For 10 crystals that contain boron, the table gives the formation energy and minimum direct gap as calculated with PBE+D3(BJ) in ABINIT. Mean atomic masses are taken from the formulas, not from the calculations.

<table>
<tr><th>crystal</th><th>structure</th><th>mean atomic mass (u)</th><th>formation energy (eV/atom)</th><th>minimum direct gap (eV)</th></tr>
<tr><td>Al2GaB3N6</td><td>Amm2</td><td>20</td><td>−0.68</td><td>3.12</td></tr>
<tr><td>Al2GaB3N6</td><td>Cm</td><td>20</td><td>−0.80</td><td>2.23</td></tr>
<tr><td>MgB2Br8</td><td>P-3m1</td><td>62</td><td>−0.76</td><td>2.15</td></tr>
<tr><td>Al2InB3N6</td><td>Amm2</td><td>24</td><td>−0.42</td><td>1.69</td></tr>
<tr><td>Al3B5N8</td><td>Imm2</td><td>15</td><td>−0.75</td><td>1.65</td></tr>
<tr><td>GaBPN</td><td>P-6m2</td><td>31</td><td>−0.07</td><td>0.90</td></tr>
<tr><td>Al2B2PN3</td><td>P-6m2</td><td>19</td><td>−0.31</td><td>0.83</td></tr>
<tr><td>AlB5P6</td><td>P-6m2</td><td>22</td><td>0.36</td><td>0.61</td></tr>
<tr><td>AlB5As6</td><td>P-6m2</td><td>44</td><td>0.66</td><td>0.53</td></tr>
<tr><td>B4AsN3</td><td>P-6m2</td><td>20</td><td>0.21</td><td>0.34</td></tr>
</table>

Crystals with a larger minimum direct gap tend to have a lower formation energy. Compared with MgB2Br8, Al2GaB3N6 (Amm2) has the larger minimum direct gap (3.12 eV against 2.15 eV), yet its formation energy is higher, at −0.68 eV/atom against −0.76 eV/atom. The 3 crystals that contain gallium have a mean minimum direct gap of 2.08 eV, the others one of 1.11 eV.